# Formation energy and volume per atom of crystals that contain gallium

We ran PBEsol calculations in VASP for 7 crystals that contain gallium and report their formation energy and volume per atom in the following table.

```
crystal            formation energy (eV/atom)  volume per atom (Å³)
MgGa4CdO8 (R3m)                       -1.9486                10.927
LiGa2AgS4 (I-42m)                     -0.7655                20.138
ThGa (Pnma)                           -0.5439                24.712
GaAlAs2 (Pmc2_1)                      -0.3617                22.806
AlGaHgTe4 (I-4)                       -0.2971                31.565
AlGa4In3As8 (R3m)                     -0.2585                24.764
AlGa3BiAs3 (Amm2)                     -0.1958                24.832
```

In most cases, the crystal with the higher formation energy also has the larger volume per atom. Against the tendency, the volume per atom of GaAlAs2 is smaller than that of ThGa (22.806 Å³ against 24.712 Å³), even though GaAlAs2 has the higher formation energy (-0.3617 eV/atom against -0.5439 eV/atom). The 4 crystals that contain aluminium have a mean volume per atom of 25.992 Å³, the others one of 18.592 Å³. The volume per atom ranges from 10.927 Å³ for MgGa4CdO8 to 31.565 Å³ for AlGaHgTe4.